## Formation energy and minimum direct gap across crystals that contain bismuth

I ran PBEsol calculations in Quantum ESPRESSO 7.5 for 7 crystals that contain bismuth. The table gives their formation energy and minimum direct gap.

```
crystal              formation energy (eV/atom)  minimum direct gap (eV)
LiZr2BiO6 (C2/m)                          −2.53                    2.683
Ba2NbBiO6 (Pmm2)                          −2.42                    2.248
AlBiO3 (I4/mcm)                           −2.14                    1.679
Al2Ga2Bi2O9 (Pbam)                        −2.11                    2.633
Li7BiO6 (R3)                              −1.70                    2.227
Cs2TlBiCl6 (Fm-3m)                        −1.48                    1.754
Al2Ga2Bi2Se9 (Pbam)                       −0.45                    0.469
```

Al2Ga2Bi2Se9 has the highest formation energy in the table, at −0.45 eV/atom. LiZr2BiO6 has the lowest, at −2.53 eV/atom. Minimum direct gap and formation energy mostly move in opposite directions. Where the minimum direct gap is larger, the formation energy is usually lower. Compare Li7BiO6 with AlBiO3. Li7BiO6 has the larger minimum direct gap of the two, 2.227 eV against 1.679 eV. Its formation energy is still higher, −1.70 eV/atom against −2.14 eV/atom.